In this example, VASP and PBEsol were used to calculate the density, Fermi velocity and density of states near the Fermi level for 10 crystals of space group P3m1, and the results are collected in the table below.

\begin{tabular}{lrrr}
\hline
crystal & density (g/cm³) & mean Fermi velocity (×10⁵ m/s) & DOS within 0.2 eV of the Fermi level (states/eV per atom) \\
\hline
HfCrN2 & 8.79 & 3.47 & 0.59 \\
Cd2AsI & 6.25 & 4.37 & 0.15 \\
MnWAsP & 10.17 & 3.46 & 0.57 \\
MnSiSb2 & 5.12 & 4.03 & 0.50 \\
NbAlMo & 7.45 & 4.08 & 0.55 \\
BSbN2 & 6.29 & 4.54 & 0.23 \\
AlCoCu2 & 7.48 & 3.25 & 0.72 \\
GaAuTeSe & 7.20 & 2.94 & 0.21 \\
NiTeSe & 7.59 & 5.54 & 0.48 \\
AlCo & 5.72 & 2.43 & 0.90 \\
\hline
\end{tabular}

Among these crystals, MnWAsP has the highest density (10.17 g/cm³). The lowest value, 5.12 g/cm³, is found for MnSiSb2. Within this table, knowing the density of a crystal does not help to predict its density of states near the Fermi level in any clear way.